The maximum shift of a host atom, gap between filled and empty levels and maximum atomic spin moment of 8 point defects in crystals that contain barium were calculated with PBEsol in GPAW, and the results are collected in the following table.

| crystal | crystal structure | defect | max. shift of a host atom (Å) | gap between filled and empty levels (eV) | max. spin moment of an atom (μB) |
|---|---|---|---|---|---|
| BaClF | P4/nmm | F vacancy, cell of 23 atoms | 0.03 | 0.447 | 0.0 |
| BaSrF4 | P4/mmm | F vacancy, cell of 23 atoms | 0.07 | 0.345 | 0.0 |
| BaIF | P4/nmm | I vacancy, cell of 23 atoms | 0.08 | 0.406 | 0.0 |
| BaIBr | – | Br vacancy, sheet, cell of 35 atoms | 0.09 | 0.885 | 0.0 |
| Ba2ScCuO4 | P4/mmm | Cu vacancy, cell of 31 atoms | 0.16 | 0.000 | 0.2 |
| BaHCl | P4/nmm | H interstitial, cell of 25 atoms | 0.23 | 0.179 | 0.1 |
| BaLi3GaTe4 | P-43m | Te-on-Li antisite, cell of 36 atoms | 0.45 | 0.000 | 0.2 |
| BaI2 | P-62m | I interstitial, cell of 28 atoms | 2.48 | 0.237 | 0.2 |

Among these crystals, the I interstitial in BaI2 has the largest maximum shift of a host atom (2.48 Å) and the F vacancy in BaClF the smallest maximum shift of a host atom (0.03 Å). Maximum atomic spin moment and maximum shift of a host atom are positively correlated in this set: crystals whose maximum atomic spin moment is larger mostly have a larger maximum shift of a host atom. Compared with the H interstitial in BaHCl, the Cu vacancy in Ba2ScCuO4 combines a larger maximum atomic spin moment (0.2 μB versus 0.1 μB) with a smaller maximum shift of a host atom (0.16 Å versus 0.23 Å), contrary to the tendency stated above.